This table gives calculated band gaps for 15 crystals that contain tin. The method is AM05, and the program is VASP 6.6.1. The crystal structures had been relaxed with PBE before these calculations. The mean atomic mass is not a calculated result. It follows directly from the formula.

| crystal | band gap (eV) | mean atomic mass (u) |
|---|---|---|
| Cd3Ni2Pt2Sn3 (Pm) | 0.00 | 120 |
| KLaSn2O6 (P4/mmm) | 1.12 | 51 |
| TiSnO4 (Cmmm) | 1.55 | 38 |
| GeSnBi2Sb2Se8 (P2) | 0.00 | 106 |
| SnF2 (P4_12_12) | 3.28 | 52 |
| Mn3Cu3Sn2 (Amm2) | 0.00 | 74 |
| SiGe2SnO8 (P-1) | 1.48 | 35 |
| SiGe2SnO8 (Immm) | 1.65 | 35 |
| ZnCdGeSnO6 (R3) | 1.51 | 47 |
| Ti2Sn3O10 (Cmmm) | 1.54 | 41 |
| Cd3Ni2Ag2Sn3 (Pm) | 0.00 | 103 |
| Si4SnC5 (Imm2) | 0.85 | 29 |
| SiSnPb4 (P3m1) | 0.00 | 163 |
| Si3Ge8Sn3 (Cm) | 0.00 | 73 |
| SiGe2Sn (P3m1) | 0.00 | 73 |

KLaSn2O6 and SnF2 have nearly the same mean atomic mass, 51 u and 52 u, but clearly different band gaps: 1.12 eV and 3.28 eV. Crystals with a higher mean atomic mass mostly have a smaller band gap. The tendency does not hold for SnF2 and Si4SnC5. The mean atomic mass of SnF2 is higher (52 u against 29 u), but its band gap is larger (3.28 eV against 0.85 eV). For the band gap, the mean is 1.48 eV over the 6 crystals that contain oxygen and 0.46 eV over all others.